The surface energy, mean nearest-neighbour distance and band gap of 8 films that contain phosphorus are given in the table. All of them were obtained from calculations with PBE in Quantum ESPRESSO.

```
crystal         crystal structure    film  surface energy (J/m²)  mean nearest-neighbour distance (Å)  band gap (eV)
B4AsPN2(11-20)                R3m   7.4 Å                  -0.07                               1.6463          0.000
Al2PN(11-20)                 P3m1   7.0 Å                   0.36                               1.9724          1.531
AlGa2As2P(100)               Imm2   4.0 Å                   0.53                               2.3611          1.809
AlIn3P4(010)                   Cm   4.1 Å                   0.51                               2.4181          1.952
HfMoP2(010)                  Imm2   5.1 Å                   2.29                               2.4468          0.000
GaInP2(11-20)                R-3m   5.7 Å                   0.67                               2.5587          0.000
BaCuP(11-20)             P6_3/mmc   8.5 Å                   0.63                               2.5692          0.528
LaY3P4(100)                I4/mmm  11.6 Å                   0.65                               2.8171          0.000
```

As a rough guide, the crystals whose mean nearest-neighbour distance is larger are mostly also the ones whose surface energy is higher. The tendency does not hold for BaCuP(11-20) and HfMoP2(010). Although BaCuP(11-20) has a larger mean nearest-neighbour distance (2.5692 Å against 2.4468 Å), its surface energy (0.63 J/m²) is lower than that of HfMoP2(010) (2.29 J/m²). The mean nearest-neighbour distance is almost identical for AlIn3P4(010) and HfMoP2(010), at 2.4181 Å and 2.4468 Å. Their surface energy is not: 0.51 J/m² for AlIn3P4(010) and 2.29 J/m² for HfMoP2(010).